# Crystals of space group R3m that contain fluorine, calculated densities

For 13 crystals of space group R3m that contain fluorine, the table lists densities as calculated at the PBE level in VASP 6.6.1. The mean atomic mass needs no calculation. I derived it from the formula of each crystal.

| crystal | density (g/cm³) | mean atomic mass (u) |
|---|---|---|
| DyMgF | 5.30 | 69 |
| Pt2F | 16.22 | 136 |
| TaCl3F | 4.72 | 61 |
| NaF | 2.43 | 21 |
| KF | 1.83 | 29 |
| HoAuF4 | 7.81 | 73 |
| WF | 10.68 | 101 |
| MoF2 | 5.72 | 45 |
| PbF2 | 7.54 | 82 |
| Zr2F | 6.28 | 67 |
| TiBrF3 | 2.25 | 37 |
| LuF4 | 5.38 | 50 |
| Al3Si2F | 2.10 | 26 |

On the whole, the mean atomic mass rises with the density, though not for every pair. NaF and KF go against this: NaF has the higher density of the two (2.43 g/cm³ against 1.83 g/cm³), yet its mean atomic mass is lower (21 u against 29 u). Density depends only on the mean atomic mass and the volume per atom. KF has the heavier atoms, but each takes up 26.32 Å³ against 14.33 Å³ in NaF, and that is enough to make KF the less dense crystal. I see the same kind of exception when comparing MoF2 with DyMgF. The density of MoF2 is higher, 5.72 g/cm³ against 5.30 g/cm³, yet the mean atomic mass of MoF2 is lower, 45 u against 69 u for DyMgF. DyMgF is less dense than MoF2 even though its atoms are heavier. The reason is that they take up more room, with a volume per atom of 21.49 Å³ against 12.95 Å³, and density is the mean atomic mass divided by the volume per atom. Of all entries, Pt2F shows the highest density (16.22 g/cm³) and KF the lowest (1.83 g/cm³).